Calculated formation energy, transverse speed of sound and Young's modulus of crystals of space group P-4m2

For 10 crystals of space group P-4m2, the formation energy, transverse speed of sound and Young's modulus were calculated with SevenNet-0+D3(BJ) using SevenNet. The results are collected in the following table.

```
crystal,formation energy (eV/atom),transverse speed of sound (km/s),Young's modulus (GPa)
Al4BiSb3,-0.0252,1.9,45
Al2SbAs,-0.2511,2.3,59
In4BiSb3,0.0007,1.4,30
Al2BiAs,-0.1018,1.8,47
MgMnS2,-1.0826,2.5,47
Al2AsP,-0.5120,3.2,86
In2BiAs,-0.0012,1.2,25
Ba2Sr4SnPbO2,-1.5646,1.9,54
Ga4BiSb3,-0.0428,1.6,41
MgMnSe2,-0.8145,1.7,31
```

At the two ends of the range in formation energy are Ba2Sr4SnPbO2, with -1.5646 eV/atom, and In4BiSb3, with 0.0007 eV/atom. There is a general tendency for the formation energy to be lower in crystals with a higher transverse speed of sound. Not every pair follows the trend, however. Al2AsP has a higher transverse speed of sound than Ba2Sr4SnPbO2, with 3.2 km/s compared with 1.9 km/s, but its formation energy of -0.5120 eV/atom is higher than the -1.5646 eV/atom of Ba2Sr4SnPbO2.